Density, formation energy and mean nearest-neighbour distance for a set of crystals that contain lanthanum

The table lists the density, formation energy and mean nearest-neighbour distance of 16 crystals that contain lanthanum, as calculated with PBEsol in the unnamed plane-wave code.

```
crystal              density (g/cm³)  formation energy (eV/atom)  mean nearest-neighbour distance (Å)
SrLa (Cmmm)                    4.549                      0.1882                                 3.72
La3Pb (Cu3Au type)             8.353                     −0.4256                                 3.53
LaMg2 (P6_3/mmc)               3.803                     −0.0922                                 3.21
La3Au4 (R-3)                  11.587                     −0.7974                                 2.99
LaAlGe (P4/nmm)                5.921                     −0.5381                                 2.84
La2AuPt3Sn4 (Amm2)            11.206                     −0.7848                                 2.80
LaMnSi2 (Cmcm)                 5.782                     −0.6477                                 2.54
La2AlGaNi8 (P-6m2)             8.088                     −0.4110                                 2.50
LaFePO (P4/nmm)                6.359                     −2.0281                                 2.26
LaYSc8Ga2N12 (C2/m)            5.206                     −1.5038                                 2.21
KLaZr2O6 (Amm2)                5.409                     −3.2621                                 2.18
LaLuSc2O6 (R3)                 6.469                     −3.5715                                 2.10
KLaCrO3 (Imm2)                 5.331                     −2.1822                                 2.10
NaLaTi2O6 (P4/mmm)             5.090                     −3.1299                                 2.08
LaTa2CuO7 (I-4m2)              7.874                     −2.6785                                 2.01
LaTaGe2O8 (I-4m2)              6.508                     −2.3442                                 1.84
```

Values of density extend from 3.803 g/cm³, calculated for LaMg2, up to 11.587 g/cm³, calculated for La3Au4. No clear relation between the formation energy and the density is apparent in this table.